**Calculated degree of spin polarisation near the Fermi level, density of states near the Fermi level and net spin moment per atom of crystals of three elements**

The table lists the degree of spin polarisation near the Fermi level, density of states near the Fermi level and net spin moment per atom of 13 crystals of three elements, calculated with WC in SIESTA 5.4.2. The geometries used here come from a relaxation with PBEsol. Mean atomic mass: taken from the formula, not from the calculations.

```
crystal	structure	degree of spin polarisation (%)	DOS within 0.2 eV of the Fermi level (states/eV per atom)	net moment per atom (μB)	mean atomic mass (u)
CaRuO3	I4/mcm	28	0.7	0.07	38
Mn2NiS4	C2/m	10	0.7	0.32	42
MgMnGe	P4/nmm	25	0.5	0.66	51
Sr2MnS4	I4/mmm	39	0.4	0.46	51
Fe2CoNi2	I4mm	52	0.9	1.55	58
CoNi2Cu	R3m	65	1.0	0.67	60
CoNi6Pt	R-3m	67	1.6	0.70	76
MnCu2Sb	Heusler	34	0.4	0.97	76
Fe2CoPd2	I4mm	56	0.7	1.57	77
CrCdSe2	R3m	100	0.5	1.00	81
MnInGe	P4/nmm	31	0.5	0.78	81
HfMnCo	Imma	4	1.1	0.43	97
Fe3Pt2Re3	Amm2	32	0.8	0.47	140
```

Net spin moment per atom and degree of spin polarisation near the Fermi level mostly rise together: a larger net spin moment per atom usually means a higher degree of spin polarisation near the Fermi level. Fe2CoNi2 and CoNi6Pt go against this. Fe2CoNi2 has the larger net spin moment per atom (1.55 μB against 0.70 μB), yet its degree of spin polarisation near the Fermi level is lower: 52 % against 67 %. MgMnGe and CoNi2Cu have nearly the same net spin moment per atom (0.66 μB and 0.67 μB) but clearly different degrees of spin polarisation near the Fermi level: 25 % and 65 %.